### Results for crystals that contain chlorine: effective electron mass and minimum direct gap

I've put the effective electron mass and minimum direct gap of 9 crystals that contain chlorine into the table below. The figures come from PBE calculations run in FLEUR. Bear in mind that the structures were relaxed with a different method, PBEsol, before these runs.

| crystal | structure | electron mass (mₑ) | minimum direct gap (eV) |
|---|---|---|---|
| CsRbCl2 | P-3m1 | 0.4 | 5.0 |
| LiTl2BiCl6 | P4/mmm | 0.2 | 1.6 |
| Ag3Br2Cl | P-6m2 | 0.2 | 0.8 |
| BaCl2 | P-62m | 0.6 | 4.6 |
| CsRbCl2 | P4/mmm | 0.4 | 5.1 |
| Rb2ClF | P4/mmm | 0.5 | 4.9 |
| LuBi2ClO4 | P4/mmm | 0.3 | 1.6 |
| Mg2PCl | P-6m2 | 0.3 | 1.2 |
| CsInBrCl | P4mm | 0.3 | 2.9 |

The minimum direct gap ranges from 0.8 eV for Ag3Br2Cl up to 5.1 eV for CsRbCl2 (P4/mmm). There is a general tendency for the minimum direct gap to be larger where the effective electron mass is larger. The trend breaks down for BaCl2 and CsRbCl2 (P4/mmm). Although BaCl2 has the larger effective electron mass of the two (0.6 mₑ and 0.4 mₑ), its minimum direct gap is smaller than that of CsRbCl2 (P4/mmm) (4.6 eV and 5.1 eV). If you take the 3 crystals that contain rubidium, their mean minimum direct gap comes to 5.0 eV, against 2.1 eV for the remainder.

Whether all of these crystals can be made is not something calculations like these can settle. Some of them exist only on paper.